Calculation record: elastic constant C12 and volume per atom of crystals of space group P3m1 that contain selenium

Listed below are 11 crystals of space group P3m1 that contain selenium with their elastic constant C12 and volume per atom, calculated in LAMMPS at the Stillinger-Weber level.

```
crystal      C12 (GPa)  volume per atom (Å³)
Zn6TeSe3S2        70.3                 22.99
Zn8Se3S5          63.6                 21.01
Zn3Hg3SeS5        61.6                 22.85
Zn2SeS            61.5                 21.43
ZnHgSeS           52.4                 23.77
Zn5HgSe6          46.2                 23.60
ZnCdHgSe3         42.3                 26.03
Zn2Cd4Se3S3       42.1                 24.52
Zn3Cd3Te5Se       37.2                 29.99
ZnCd3TeSe3        35.0                 27.87
Cd4TeSeS2         33.2                 27.62
```

Ordering the crystals by volume per atom shows that the elastic constant C12 is generally lower where the volume per atom is larger. The tendency does not hold for Zn6TeSe3S2 compared with Zn2SeS. Although the volume per atom of Zn6TeSe3S2 is larger, at 22.99 Å³ against 21.43 Å³, its elastic constant C12 of 70.3 GPa is higher than the 61.5 GPa of Zn2SeS.

Likewise, Zn3Cd3Te5Se has a larger volume per atom than Cd4TeSeS2 (29.99 Å³ against 27.62 Å³) and still shows a higher elastic constant C12 (37.2 GPa against 33.2 GPa). The 5 crystals that contain cadmium have a mean elastic constant C12 of 38.0 GPa, the others a mean of 59.3 GPa.